For this exercise we take 13 films with (001) faces and tabulate their band gap, electron affinity, ionisation energy and surface energy. Every value was calculated with r2SCAN+D3(BJ)-ATM, using the unnamed plane-wave code.

| crystal | crystal structure | film | band gap (eV) | electron affinity (eV) | ionisation energy (eV) | surface energy (J/m²) |
|---|---|---|---|---|---|---|
| LaScO3(001) | Pnma | 8.5 Å | 4.061 | 1.9 | 5.945 | 1.5 |
| ThGeO4(001) | I4_1/a | 14.3 Å | 4.547 | 2.5 | 7.040 | 1.2 |
| ScN(001) | rock salt | 20.3 Å | 0.289 | 3.4 | 3.697 | 1.6 |
| LaBiO4(001) | C2/c | 4.1 Å | 1.638 | 4.4 | 6.084 | 0.8 |
| SiO2(001) | P4_2/mnm | 4.0 Å | 2.870 | 4.4 | 7.256 | 3.4 |
| Mg4VO5(001) | I4/m | 4.2 Å | 0.266 | 1.6 | 1.899 | 1.3 |
| Li2TiF6(001) | P4_2/mnm | 18.1 Å | 5.136 | 3.7 | 8.794 | 0.4 |
| TaAlO4(001) | C2/m | 18.4 Å | 4.349 | 2.8 | 7.175 | 1.1 |
| SiGeN2O(001) | P2_1 | 19.2 Å | 3.283 | 3.4 | 6.705 | 1.8 |
| YSc2N3(001) | Cmcm | 4.7 Å | 1.044 | 2.1 | 3.185 | 1.3 |
| Cs2O(001) | Pnnm | 10.5 Å | 0.670 | 0.9 | 1.618 | 0.4 |
| ScVO4(001) | I4_1/a | 5.3 Å | 3.334 | 4.8 | 8.178 | 0.8 |
| NbGaO4(001) | P2/c | 7.4 Å | 3.087 | 4.0 | 7.047 | 1.6 |

Looking down the electron affinity column, the values run from 0.9 eV for Cs2O(001) up to 4.8 eV for ScVO4(001). As a general tendency, where the ionisation energy is higher, the electron affinity is larger too. Compare TaAlO4(001) with LaBiO4(001): TaAlO4(001) has the higher ionisation energy, 7.175 eV as against 6.084 eV, and yet its electron affinity (2.8 eV) is smaller than that of LaBiO4(001) (4.4 eV). Compare SiO2(001) and TaAlO4(001). Their ionisation energies are nearly equal (7.256 eV and 7.175 eV), whereas the electron affinity is 4.4 eV for the one and 2.8 eV for the other.